Crystals of the Cu3Au type compared by transverse speed of sound, Poisson's ratio and lattice parameter a

The table below lists the calculated transverse speed of sound, Poisson's ratio and lattice parameter a of 12 crystals of the Cu3Au type. All values were obtained with r2SCAN+rVV10 in VASP 6.6.1.

```
crystal  transverse speed of sound (km/s)  Poisson's ratio  a (Å)
Ni3Si                               3.835             0.29  3.459
TiNi3                               3.656             0.28  3.566
TaRu3                               3.180             0.30  3.870
HfRh3                               3.115             0.28  3.905
Al3Ir                               3.079             0.31  3.839
HfIr3                               2.909             0.26  3.935
ZrNi3                               2.795             0.34  3.708
ScGa3                               2.692             0.27  4.058
MnPt3                               2.378             0.31  3.902
ScIn3                               1.955             0.32  4.477
HgPd3                               1.648             0.40  4.002
ZrIn3                               1.627             0.38  4.458
```

There is a general tendency for the lattice parameter a to be smaller in crystals whose transverse speed of sound is higher. Against this trend, HfRh3 has a higher transverse speed of sound than ZrNi3 (3.115 km/s versus 2.795 km/s), and still the lattice parameter a of HfRh3 is larger: 3.905 Å against 3.708 Å. Averaged over the 3 crystals that contain nickel, the lattice parameter a is 3.578 Å. For the remaining crystals the average is 4.050 Å.